# Computed values of effective hole mass, band gap and formation energy for crystals of space group C2/m that contain oxygen

Calculations with PBEsol in VASP were carried out for 6 crystals of space group C2/m that contain oxygen, and the resulting effective hole mass, band gap and formation energy are tabulated below.

| crystal | hole mass (mₑ) | band gap (eV) | formation energy (eV/atom) |
|---|---|---|---|
| Li3La2YO6 | 2.28 | 3.1 | −2.8257 |
| Mg2Sb2O7 | 4.09 | 2.1 | −1.8904 |
| Li2CdGeO4 | 1.48 | 2.0 | −1.7335 |
| In2CoAg3O6 | 1.20 | 0.4 | −0.9901 |
| LiCu7O4 | 0.45 | 0.9 | −0.5898 |
| LiAg7O4 | 0.45 | 0.5 | −0.3051 |

Of the crystals listed, Li3La2YO6 has the largest band gap (3.1 eV), while In2CoAg3O6 has the smallest band gap (0.4 eV). On the whole, a higher formation energy is accompanied by a smaller band gap, though some exceptions occur. Exceptions do occur. For LiCu7O4, a formation energy of −0.5898 eV/atom is found together with a band gap of 0.9 eV, and for In2CoAg3O6, a formation energy of −0.9901 eV/atom together with a band gap of 0.4 eV. Thus LiCu7O4 has the higher formation energy, but its band gap is larger.